Table of band gap and volume per atom for crystals of space group Pmn2_1

VASP was used with rev-vdW-DF2 to calculate band gap and volume per atom. The calculations cover 9 crystals of space group Pmn2_1. The table below gives the results. The mean atomic mass is not a calculated result. It follows directly from the chemical formula.

| crystal | mean atomic mass (u) | band gap (eV) | volume per atom (Å³) |
|---|---|---|---|
| HfWSe4 | 113.0 | 0.0 | 22.374 |
| NbBrN | 62.3 | 0.0 | 21.333 |
| NiCuAuSn | 109.5 | 0.0 | 15.234 |
| CuGeSeS | 61.8 | 0.0 | 21.262 |
| Pb2SeS | 131.4 | 0.3 | 27.948 |
| W2TeSe3 | 122.0 | 0.8 | 21.860 |
| SiCN2 | 17.0 | 1.6 | 9.016 |
| MgSnF4 | 36.5 | 3.7 | 12.808 |
| MgPbF4 | 51.2 | 4.5 | 13.087 |

Of all crystals in the table, Pb2SeS has the largest volume per atom, with 27.948 Å³. SiCN2 has the smallest, with 9.016 Å³. Crystals with a larger volume per atom mostly have a higher mean atomic mass as well. The tendency does not hold for every pair. For HfWSe4, the volume per atom is larger than for W2TeSe3 (22.374 Å³ and 21.860 Å³), but the mean atomic mass is lower (113.0 u and 122.0 u). Of the crystals in the table, 4 contain selenium. Their mean volume per atom is 23.361 Å³. For the rest the mean is 14.296 Å³.